I calculated the maximum shift of a host atom and defect formation energy of 7 oxygen interstitials with SevenNet-0 in SevenNet. The results are in the table.

```json
[
  {"crystal": "Al", "crystal structure": "fcc", "defect": "O interstitial, cell of 28 atoms", "max. shift of a host atom (Å)": 0.133, "defect formation energy (eV)": -3.46},
  {"crystal": "In", "crystal structure": "fcc", "defect": "O interstitial, cell of 28 atoms", "max. shift of a host atom (Å)": 0.163, "defect formation energy (eV)": -1.98},
  {"crystal": "Pt", "crystal structure": "fcc", "defect": "O interstitial, cell of 28 atoms", "max. shift of a host atom (Å)": 0.238, "defect formation energy (eV)": 0.77},
  {"crystal": "MgO", "crystal structure": "zinc blende", "defect": "O interstitial, cell of 33 atoms", "max. shift of a host atom (Å)": 0.786, "defect formation energy (eV)": 1.58},
  {"crystal": "SrHfO3", "crystal structure": "cubic perovskite", "defect": "O interstitial, cell of 41 atoms", "max. shift of a host atom (Å)": 0.416, "defect formation energy (eV)": 1.83},
  {"crystal": "SiCO4", "crystal structure": "C222_1", "defect": "O interstitial, cell of 25 atoms", "max. shift of a host atom (Å)": 0.656, "defect formation energy (eV)": 2.07},
  {"crystal": "NbO2", "crystal structure": "I4_1/a", "defect": "O interstitial, cell of 25 atoms", "max. shift of a host atom (Å)": 1.159, "defect formation energy (eV)": 2.10}
]
```

The defect formation energy ranges from −3.46 eV for the O interstitial in Al to 2.10 eV for the O interstitial in NbO2. In most cases, the crystal with the higher defect formation energy also has the larger maximum shift of a host atom. The O interstitial in SrHfO3 and the O interstitial in MgO go against this. The defect formation energy of the O interstitial in SrHfO3 is higher (1.83 eV against 1.58 eV), but its maximum shift of a host atom is smaller (0.416 Å against 0.786 Å). The O interstitial in SiCO4 and the O interstitial in NbO2 have nearly the same defect formation energy (2.07 eV and 2.10 eV) but clearly different maximum shifts of a host atom (0.656 Å and 1.159 Å). Defect energies are for neutral defects, with atoms exchanged with the pure elements.